For 7 films with (010) faces that contain silicon, the work function and mean nearest-neighbour distance were calculated with r2SCAN using GPAW and are given below.

```
crystal        crystal structure   film  work function (eV)  mean nearest-neighbour distance (Å)
Si2GeC5(010)                  Cm  4.5 Å                5.26                                 1.65
NiSi(010)                   Pmmn  6.5 Å                4.91                                 2.30
WMoSi3Ge(010)               Amm2  4.6 Å                4.40                                 2.52
W2Si3Ge(010)                Amm2  6.9 Å                4.33                                 2.52
MoSiGe(010)                 Fdd2  8.8 Å                4.33                                 2.49
Mo2Si3Ge(010)               Amm2  9.1 Å                4.16                                 2.54
TiSi(010)                   Cmmm  8.2 Å                3.52                                 2.64
```

Si2GeC5(010) shows the largest work function in the table, 5.26 eV, while TiSi(010) shows the smallest, 3.52 eV. In general, the work function is smaller where the mean nearest-neighbour distance is larger. The tendency fails for WMoSi3Ge(010) and MoSiGe(010). Although WMoSi3Ge(010) has the larger mean nearest-neighbour distance, 2.52 Å against 2.49 Å, its work function of 4.40 eV is larger than the 4.33 eV of MoSiGe(010).